## Crystals that contain arsenic: density, mean nearest-neighbour distance and minimum direct gap

The table lists density, mean nearest-neighbour distance and minimum direct gap for 11 crystals that contain arsenic, calculated with PBEsol+D3(BJ) in GPAW 26.7.0. Mean atomic masses follow from the chemical formulas and are not results of the calculations.

```
crystal,mean atomic mass (u),density (g/cm³),mean nearest-neighbour distance (Å),minimum direct gap (eV)
B6As (R-3m),19.97,3.68,1.77,2.66
NaAsF6 (R-3),26.49,3.34,1.83,5.41
B3AsP2 (P3m1),28.22,3.91,1.96,2.59
Al3AsP2 (P3m1),36.30,2.90,2.37,2.38
Ga3AsP2 (P3m1),57.67,4.59,2.37,1.29
Al2AsP (P-4m2),39.96,3.14,2.38,1.29
AlGa2As2P (I-4m2),57.87,4.45,2.40,1.40
GaAlAs2 (Pmc2_1),61.64,4.58,2.43,1.09
AlGaSbAs (P3m1),73.35,4.88,2.49,0.37
In3AsP2 (P3m1),80.22,5.24,2.53,0.32
CsSnAs (P6_3mc),108.85,5.46,2.95,0.46
```

A higher mean atomic mass generally goes with a smaller minimum direct gap in this set. AlGa2As2P departs from this. Its mean atomic mass is higher than that of Al2AsP (57.87 u against 39.96 u), yet its minimum direct gap is larger (1.40 eV against 1.29 eV).